# Table of minimum direct gap and ionisation energy for films with (010) faces

This page collects 14 films with (010) faces together with their minimum direct gap and ionisation energy, which we calculated with PBEsol using the unnamed code.

| crystal | crystal structure | film | minimum direct gap (eV) | ionisation energy (eV) |
|---|---|---|---|---|
| TiO2(010) | Pnma | 7.5 Å | 3.365 | 7.744 |
| Ti2GeSnO8(010) | Immm | 9.8 Å | 1.066 | 7.465 |
| NbAlO4(010) | Pnc2 | 11.5 Å | 3.059 | 7.261 |
| InAgS2(010) | Pna2_1 | 12.3 Å | 1.004 | 5.774 |
| CdSiN2(010) | Pna2_1 | 10.0 Å | 1.803 | 5.733 |
| Ta2O5(010) | Pmmn | 6.5 Å | 2.953 | 5.648 |
| SrN6(010) | Fddd | 14.4 Å | 3.507 | 5.638 |
| ZnGaAgSe3(010) | Cm | 10.0 Å | 1.320 | 5.524 |
| Al2GaBSb2As2(010) | Cm | 10.0 Å | 0.810 | 5.069 |
| Mg4ZnO5(010) | Immm | 8.4 Å | 2.787 | 4.966 |
| HgP4(010) | P2_1/c | 7.8 Å | 0.523 | 4.848 |
| Ga2In2BiP3(010) | Cm | 10.2 Å | 0.772 | 4.696 |
| SiGe(010) | C2/c | 11.8 Å, H-capped | 0.865 | 4.445 |
| YScN2(010) | C2/m | 8.3 Å | 0.281 | 2.962 |

Looking at the ionisation energy, the values span from 2.962 eV for YScN2(010) to 7.744 eV for TiO2(010). As a rule of thumb for this table, a higher ionisation energy goes along with a larger minimum direct gap, though not in every case. The tendency does not hold for Ti2GeSnO8(010) and SrN6(010). Although the ionisation energy of Ti2GeSnO8(010) is higher (7.465 eV against 5.638 eV), its minimum direct gap is smaller than that of SrN6(010) (1.066 eV against 3.507 eV). A further exception is found in InAgS2(010) and Mg4ZnO5(010), where InAgS2(010) has the higher ionisation energy of the two (5.774 eV versus 4.966 eV) while its minimum direct gap (1.004 eV) is smaller than that of Mg4ZnO5(010) (2.787 eV). For the 5 crystals that contain oxygen, the ionisation energy averages 6.617 eV, whereas the other crystals come to 4.965 eV on average. Although the ionisation energy of CdSiN2(010) (5.733 eV) is almost equal to that of SrN6(010) (5.638 eV), the two crystals differ markedly in minimum direct gap: 1.803 eV against 3.507 eV.